# The minimum direct gap and ionisation energy of films that contain gallium from calculation

The table lists the minimum direct gap and ionisation energy of 9 films that contain gallium. All values were calculated with r2SCAN+D3(BJ) in the unnamed code. The geometries come from a prior relaxation with r2SCAN.

| crystal | crystal structure | film | minimum direct gap (eV) | ionisation energy (eV) |
|---|---|---|---|---|
| GaIn5N6(10-10) | P31m | 10.4 Å | 0.7 | 5.35 |
| Sr2GaSbO6(100) | I4/m | 11.0 Å | 1.6 | 6.25 |
| AlGaIn2Sb4(010) | Cm | 9.1 Å | 1.3 | 4.87 |
| Ga2O3(001) | C2/m | 5.6 Å | 2.1 | 7.06 |
| Ga3InSb2As2(11-20) | P3m1 | 10.7 Å | 0.9 | 4.90 |
| Al2Ga2GeO8(001) | C2/m | 22.9 Å | 2.2 | 6.99 |
| ScGa3C3(11-20) | P-6m2 | 8.6 Å | 0.6 | 4.01 |
| LuGaO3(11-20) | R3c | 8.1 Å | 3.1 | 6.65 |
| AlGa3P2N2(010) | Cm | 7.0 Å | 2.0 | 5.63 |

The minimum direct gap ranges from 0.6 eV for ScGa3C3(11-20) to 3.1 eV for LuGaO3(11-20). The ionisation energy and the minimum direct gap tend to rise together. This holds for most, though not necessarily all, entries. Compare GaIn5N6(10-10) with AlGaIn2Sb4(010). GaIn5N6(10-10) has the higher ionisation energy of the two, 5.35 eV against 4.87 eV. Its minimum direct gap is still smaller, 0.7 eV against 1.3 eV. This pair is an exception.